The table below gives the minimum direct gap and electron affinity of 11 films that contain antimony, calculated with r2SCAN in VASP. Before these calculations, all structures were relaxed with PBEsol.

```
crystal            crystal structure    film  minimum direct gap (eV)  electron affinity (eV)
Al3GaSb3P(010)                    Cm  10.6 Å                    1.085                     4.4
AlGaInBiSb4(100)                 I-4  12.8 Å                    0.741                     4.3
Al4GaSb4P(11-20)                 R3m   8.5 Å                    1.377                     4.2
AlInB2Sb4(010)                    Cm   4.0 Å                    1.223                     4.1
InSb(10-10)                 wurtzite  15.9 Å                    0.726                     4.0
AlInSbAs(11-20)                  R3m   8.7 Å                    1.327                     4.0
Ga4InSbAs4(11-20)                R3m   8.3 Å                    1.354                     3.9
GaInSbAs(11-20)                 P3m1   4.3 Å                    1.642                     3.8
In3SbPN(11-20)                  P3m1   4.0 Å                    1.692                     3.7
Li6SbAs(10-10)                  R-3m   6.5 Å                    0.823                     2.6
Na3Sb(0001)                 P6_3/mmc   4.7 Å                    0.990                     1.8
```

The electron affinity is largest for Al3GaSb3P(010) and smallest for Na3Sb(0001), with values of 4.4 eV and 1.8 eV. There is no clear connection between the electron affinity and the minimum direct gap of these crystals.